We used GPAW with PBEsol to calculate the formation energy, density and volume per atom of 12 crystals that contain chlorine. The table shows what came out. We did not need any calculation for the mean atomic mass, because it comes straight from the formula.

```
crystal,formation energy (eV/atom),density (g/cm³),mean atomic mass (u),volume per atom (Å³)
Cs2SnI3Cl3 (R3m),-1.3619,4.2,96.84,38.374
Cs2SnPbBr4Cl2 (I4/mmm),-1.4344,4.3,98.22,37.609
Cs2SnPbBr3Cl3 (Cmmm),-1.4531,4.2,93.78,36.896
Cs2KLiCl4 (P4mm),-1.9366,2.7,56.71,34.431
CsAuICl2 (Fmmm),-1.0375,5.2,105.54,33.571
Rb2BrCl (P4/mmm),-1.8944,3.7,71.57,31.702
CsSnCl3 (Pnma),-1.4988,3.9,71.59,30.832
Sn2Pb2P2BrCl (P2/m),-0.3854,6.4,103.64,26.694
CsKAgAuCl6 (P4_2/mmc),-1.0955,4.4,68.95,25.863
Na2HgCl3 (P-3m1),-1.2562,4.2,58.82,23.516
Ba4Cl3F5 (Pm),-3.3361,4.5,62.56,23.229
Cu5AuCl6 (P3m1),-0.3258,5.2,60.62,19.448
```

Sn2Pb2P2BrCl comes out with the highest density in the table, 6.4 g/cm³, while Cs2KLiCl4 has the lowest, 2.7 g/cm³. Most of the time, the crystals whose formation energy is higher are also the ones whose density is higher. Cs2SnI3Cl3 and Ba4Cl3F5 depart from this pattern. The formation energy is higher for Cs2SnI3Cl3 (−1.3619 eV/atom) than for Ba4Cl3F5 (−3.3361 eV/atom), yet the density of Cs2SnI3Cl3, at 4.2 g/cm³, is lower than the 4.5 g/cm³ found for Ba4Cl3F5. Na2HgCl3 and Cs2SnPbBr4Cl2 also break the pattern: Na2HgCl3 has the higher formation energy (−1.2562 eV/atom against −1.4344 eV/atom), yet its density of 4.2 g/cm³ is lower than the 4.3 g/cm³ of Cs2SnPbBr4Cl2.